## Crystals that contain germanium compared by minimum direct gaps

Here we compare 18 crystals that contain germanium by their minimum direct gaps. The values are not measured but calculated, with PBE0 in PySCF 2.15.1. The crystal structures had been relaxed beforehand with another method, r2SCAN. The mean atomic mass is not a result of the calculations. It follows directly from the chemical formula.

| crystal | structure | minimum direct gap (eV) | mean atomic mass (u) |
|---|---|---|---|
| SiGe3 | P-4m2 | 1.8 | 61 |
| Ge3SnS4 | C2/m | 0.2 | 58 |
| SiGe | P-6m2 | 1.9 | 50 |
| Si5Ge | P3m1 | 2.8 | 36 |
| SiGeO4 | Cmmm | 5.7 | 27 |
| SiGe2Sn | Cm | 1.3 | 73 |
| SiGe | Ama2 | 1.7 | 50 |
| GeSnO4 | F-43m | 4.4 | 43 |
| Si7Ge | P-43m | 1.7 | 34 |
| GeCO4 | F-43m | 6.2 | 25 |
| SiGe3 | P3m1 | 1.5 | 61 |
| SiGe | wurtzite | 1.8 | 50 |
| Ge2TeS | Cm | 1.6 | 76 |
| Si7Ge | Amm2 | 2.1 | 34 |
| SiGe3 | P-6m2 | 1.4 | 61 |
| SiGeO4 | F-43m | 6.9 | 27 |
| Sc2GeTe4 | I-4m2 | 1.4 | 96 |
| TiGeO4 | F-43m | 6.9 | 31 |

On the whole, the minimum direct gap is smaller where the mean atomic mass is higher, though the tendency is not without exceptions. Compare Ge2TeS with Ge3SnS4. The mean atomic mass of Ge2TeS is 76 u, that of Ge3SnS4 58 u, and yet the minimum direct gap of Ge2TeS (1.6 eV) is larger than that of Ge3SnS4 (0.2 eV).